For 8 crystals with the fluorite structure that contain oxygen, the volume per atom, minimum optical phonon frequency and maximum zone-centre phonon frequency without LO shift were calculated with PBEsol, using VASP. The results are gathered in the table below.

```
crystal  volume per atom (Å³)  min. optical phonon at Γ (cm⁻¹)  max. phonon at Γ, no LO shift (cm⁻¹)
SiO2                      7.8                            286.8                                608.36
HfO2                     10.5                            248.2                                590.03
TiO2                      9.1                             45.9                                577.49
GeO2                      9.1                            251.9                                537.79
ThO2                     14.3                            282.9                                450.86
AmO2                     12.5                            338.4                                443.44
CeO2                     13.1                            279.8                                435.08
PrO2                     12.8                            290.8                                434.96
```

Among the crystals in the table, ThO2 has the largest volume per atom (14.3 Å³), and SiO2 has the smallest volume per atom (7.8 Å³). There is a tendency in the table for the volume per atom to be smaller where the maximum zone-centre phonon frequency without LO shift is higher. An exception is ThO2. Its maximum zone-centre phonon frequency without LO shift (450.86 cm⁻¹) is higher than that of PrO2 (434.96 cm⁻¹), while its volume per atom (14.3 Å³) is larger than that of PrO2 (12.8 Å³).